Minimum optical phonon frequency and density for a set of crystals of space group P-4m2

The table lists the minimum optical phonon frequency and density of 9 crystals of space group P-4m2, calculated with PET-OMat-S+D3(BJ) in UPET.

| crystal | min. optical phonon at Γ (cm⁻¹) | density (g/cm³) |
|---|---|---|
| Zn4TeS3 | 48.2 | 4.7 |
| GaIn5P6 | 47.5 | 4.7 |
| InAlSb2 | 40.8 | 5.0 |
| Ga3InSb4 | 36.9 | 5.6 |
| AlGaBi2 | 31.2 | 6.6 |
| LiAlBr4 | 21.5 | 4.0 |
| CdHgI4 | 16.2 | 5.6 |
| HgICl | 11.4 | 5.9 |
| ZnHgCl4 | -42.0 | 4.3 |

Zn4TeS3 has the highest minimum optical phonon frequency, 48.2 cm⁻¹, and ZnHgCl4 the lowest, -42.0 cm⁻¹. The density does not follow the minimum optical phonon frequency in any clear way here. The mean minimum optical phonon frequency is -4.8 cm⁻¹ among the 3 crystals that contain mercury and 37.7 cm⁻¹ among the rest.

The table lists imaginary phonon frequencies as negative numbers, and any such value shows that the structure is unstable in this form.